A comparison of densities of states near the Fermi level among crystals of space group P4mm

This screening covered 9 crystals of space group P4mm. Their densities of states near the Fermi level were computed with PBE in VASP 6.6.1 and are collected in the table. The crystal structures used here had been relaxed beforehand with PBEsol. The mean atomic mass is not a calculated result. It follows directly from the chemical formula.

```
crystal      DOS within 0.2 eV of the Fermi level (states/eV per atom)  mean atomic mass (u)
LiScZn4Ge4                                                         0.3                  60.4
AlGaNiRu                                                           0.3                  64.1
Zr2V2SiGe                                                          0.5                  64.2
Ti2CuAg                                                            0.6                  66.8
ZrNbPb2O6                                                          0.3                  69.5
BaPd2SeC                                                           0.4                  88.2
Ni3Ag3Sb2                                                          0.7                  92.9
Mn3In2Re3C2                                                        0.9                  97.7
TiCuAgW                                                            0.8                 100.8
```

For the other crystals the mean density of states near the Fermi level is 0.5 states/eV per atom, whereas the 3 crystals that contain silver average 0.7 states/eV per atom. In this set, a higher mean atomic mass generally comes with a higher density of states near the Fermi level, although the relation is not strict. The rule does not hold for every pair. Although ZrNbPb2O6 has the higher mean atomic mass (69.5 u, compared with 64.2 u for Zr2V2SiGe), its density of states near the Fermi level of 0.3 states/eV per atom is lower than the 0.5 states/eV per atom of Zr2V2SiGe. These results say nothing about whether each crystal can be made, and some of them exist only on paper.